# Crystals that contain aluminium: calculated mean nearest-neighbour distance and density of states near the Fermi level

The following table summarises the mean nearest-neighbour distance and density of states near the Fermi level of 13 crystals that contain aluminium, each calculated with LDA as implemented in GPAW 26.7.0.

| crystal | structure | mean nearest-neighbour distance (Å) | DOS within 0.2 eV of the Fermi level (states/eV per atom) |
|---|---|---|---|
| Al2CoRu | P2_1 | 2.3866 | 0.791 |
| TaMnAlNi | F-43m | 2.5408 | 0.749 |
| AlNi2Ag | Heusler | 2.5139 | 0.550 |
| Al3Mo2 | I4/mmm | 2.6193 | 0.525 |
| LiAlPbAs2 | Pmmm | 2.6056 | 0.463 |
| TiAl5Ir | P4/mmm | 2.5618 | 0.436 |
| AlGaMo6 | Pm-3 | 2.5119 | 0.422 |
| Al3NiRhIr | P4mm | 2.5173 | 0.408 |
| ScAlCu2 | Heusler | 2.6236 | 0.380 |
| Al3Ni | Pmmm | 2.5921 | 0.373 |
| ScAlCdAu | F-43m | 2.8403 | 0.334 |
| Al3NiCu2 | P4/mmm | 2.4899 | 0.205 |
| AlCu | C2/m | 2.4219 | 0.198 |

Of all entries, Al2CoRu shows the highest density of states near the Fermi level, at 0.791 states/eV per atom, while AlCu shows the lowest density of states near the Fermi level, at 0.198 states/eV per atom. We find no clear connection between the density of states near the Fermi level and the mean nearest-neighbour distance for these crystals. Averaged over the 3 crystals that contain copper, the density of states near the Fermi level is 0.261 states/eV per atom. For the others, the mean is 0.505 states/eV per atom.